Calculated work function and density of states near the Fermi level for films with (110) faces

The values in this table were calculated, not taken from elsewhere: work function and density of states near the Fermi level for 10 films with (110) faces, from BLYP runs in SIESTA. The crystal structures had been relaxed with PBEsol before these calculations.

```
crystal         crystal structure   film  work function (eV)  DOS within 0.2 eV of the Fermi level (states/eV per atom)
Ni2AgSn(110)              Heusler  4.3 Å               3.993                                                      0.529
Sc2ZnAl(110)              Heusler  7.1 Å               3.014                                                      0.924
NiMoSi(110)          half-Heusler  7.8 Å               4.074                                                      1.186
ZrTiN2(110)                P4/mmm  6.6 Å               2.024                                                      0.426
Al5Cu3Ru2(110)               C2/m  4.0 Å               3.917                                                      0.561
BaGe2(110)               I4_1/amd  8.3 Å               2.492                                                      0.396
Nb6C5(110)                   C2/m  4.5 Å               2.645                                                      0.746
FeCo2NiB2(110)               Fmm2  3.6 Å               3.991                                                      0.957
FePd(110)                  P4/mmm  5.7 Å               4.123                                                      1.001
MnCoNiPd(110)                Pmm2  8.5 Å               4.186                                                      0.925
```

Of all the crystals in the table, NiMoSi(110) came out with the highest density of states near the Fermi level, 1.186 states/eV per atom, while BaGe2(110) came out with the lowest density of states near the Fermi level, 0.396 states/eV per atom. Crystals with a larger work function mostly had a higher density of states near the Fermi level as well. Ni2AgSn(110) and Sc2ZnAl(110) did not fit this. The work function of Ni2AgSn(110) was larger (3.993 eV against 3.014 eV), but its density of states near the Fermi level was lower, 0.529 states/eV per atom against 0.924 states/eV per atom. A close pair in work function was Ni2AgSn(110) and FeCo2NiB2(110), at 3.993 eV and 3.991 eV. Their density of states near the Fermi level was not close at all: 0.529 states/eV per atom and 0.957 states/eV per atom.